# Work function and density of states near the Fermi level: calculated values for films that contain silicon

The 21 films that contain silicon in this table are compared by work function and density of states near the Fermi level. The calculations used PBEsol and were run in CP2K. Structural relaxation preceded the calculations and was done with r2SCAN.

| crystal | crystal structure | film | work function (eV) | DOS within 0.2 eV of the Fermi level (states/eV per atom) |
|---|---|---|---|---|
| SrPt2Si(11-20) | P6_222 | 4.1 Å | 3.2 | 0.36 |
| NbSiC2(11-20) | R3m | 8.0 Å | 4.1 | 0.30 |
| NbSi2(0001) | P6_222 | 11.0 Å | 4.2 | 0.76 |
| SrAuSi3(100) | I4mm | 4.4 Å | 4.2 | 0.53 |
| Ti3MoSi2C6(100) | C2 | 4.8 Å | 4.3 | 0.33 |
| Ti2CoNi2Si4(11-20) | P3m1 | 7.7 Å | 4.3 | 0.61 |
| WSi2(110) | I4/mmm | 4.5 Å | 4.5 | 0.71 |
| VWSi2Ge2(110) | P4/mmm | 4.6 Å | 4.6 | 0.75 |
| PdPtSiGe(100) | Pmn2_1 | 5.4 Å | 4.6 | 0.48 |
| NbSi3C4(11-20) | R3m | 4.7 Å | 4.6 | 0.22 |
| MoSiC2(11-20) | R3m | 7.7 Å | 4.7 | 0.45 |
| NiRuSiGe(001) | P2_1 | 4.6 Å | 4.7 | 0.43 |
| Pd5PtSi3(010) | Amm2 | 16.7 Å | 4.7 | 0.22 |
| NiPdSi2(010) | Pmmn | 9.9 Å | 4.8 | 0.34 |
| NiIrSi4(11-20) | R-3m | 3.9 Å | 4.8 | 0.44 |
| Pt2SiGe(100) | Pmn2_1 | 7.3 Å | 4.8 | 0.43 |
| CoIrSiGe(001) | P2_1 | 14.1 Å | 5.0 | 0.65 |
| NiIrSi2(100) | Pmn2_1 | 5.2 Å | 5.0 | 0.44 |
| Co2NiSi6(11-20) | P-3m1 | 5.6 Å | 5.0 | 0.52 |
| IrRuSi2(110) | P4/mmm | 19.0 Å | 5.1 | 0.40 |
| NiPtSi2(110) | P4mm | 6.9 Å | 5.1 | 0.26 |

In this set of crystals, work function and density of states near the Fermi level appear to be unrelated.